# Computed refractive indices at 589 nm with excitons across crystals that contain aluminium

Table of refractive indices at 589 nm with excitons, calculated with G0W0+BSE in VASP, covering 10 crystals that contain aluminium. Structures were relaxed beforehand with PBEsol. The mean atomic mass needs no calculation beyond the formula.

| crystal | refractive index at 589 nm, with excitons | mean atomic mass (u) |
|---|---|---|
| Na2AlH4ClO4 (P4/nmm) | 1.564 | 15 |
| LiAlO2 (R-3m) | 1.735 | 16 |
| Li3Al2GaO6 (C2/m) | 1.802 | 20 |
| Li3AlGa2O6 (C2/m) | 1.873 | 24 |
| MgAlGaO4 (Imma) | 1.797 | 26 |
| NbAlF8 (Amm2) | 1.403 | 27 |
| MgZnAl2Ga2O8 (Imm2) | 1.839 | 29 |
| ZnAlGaO4 (Imma) | 1.881 | 32 |
| Al2Ag2S3O (C2) | 2.322 | 48 |
| AlAgS2 (I-42d) | 2.493 | 50 |

Range of refractive index at 589 nm with excitons: from 1.403 for NbAlF8 up to 2.493 for AlAgS2. The refractive index at 589 nm with excitons broadly follows the mean atomic mass: a higher mean atomic mass usually comes with a higher refractive index at 589 nm with excitons. NbAlF8 goes against this: its mean atomic mass is higher than that of Li3Al2GaO6 (27 u against 20 u), yet its refractive index at 589 nm with excitons of 1.403 is lower than the 1.802 of Li3Al2GaO6.